**Calculated Young's modulus, elastic constant C33, density and elastic constant C11 of crystals of space group P-4m2**

For 9 crystals of space group P-4m2, the Young's modulus, elastic constant C33, density and elastic constant C11 were calculated with PET-OMat-S using UPET. The results are collected in the following table.

| crystal | Young's modulus (GPa) | C33 (GPa) | density (g/cm³) | C11 (GPa) |
|---|---|---|---|---|
| Li2Co3Ni3C2 | 209.06 | 355 | 6.28 | 356.19 |
| Mn3Co3Pt2 | 207.60 | 210 | 12.01 | 212.83 |
| TiNbAl3Co3 | 148.17 | 201 | 6.04 | 185.32 |
| Mn3Fe3Sn2N2 | 121.14 | 160 | 8.18 | 164.12 |
| Mn3In2Co3 | 96.76 | 132 | 8.29 | 121.14 |
| Ga2SbP | 88.98 | 91 | 4.80 | 114.31 |
| Sm2AgAuSb4 | 78.89 | 77 | 9.01 | 110.85 |
| Y2MnFePb2 | 55.51 | 107 | 8.24 | 88.52 |
| LiAgSnSb2 | 34.62 | 40 | 5.57 | 59.85 |

The elastic constant C33 ranges from 40 GPa for LiAgSnSb2 to 355 GPa for Li2Co3Ni3C2. There is a general tendency for the Young's modulus to be higher in crystals with a higher elastic constant C33. The tendency does not hold for Y2MnFePb2 and Ga2SbP: with 107 GPa the elastic constant C33 of Y2MnFePb2 is higher than the 91 GPa of Ga2SbP, while the Young's modulus of Y2MnFePb2, 55.51 GPa, is lower than that of Ga2SbP, 88.98 GPa.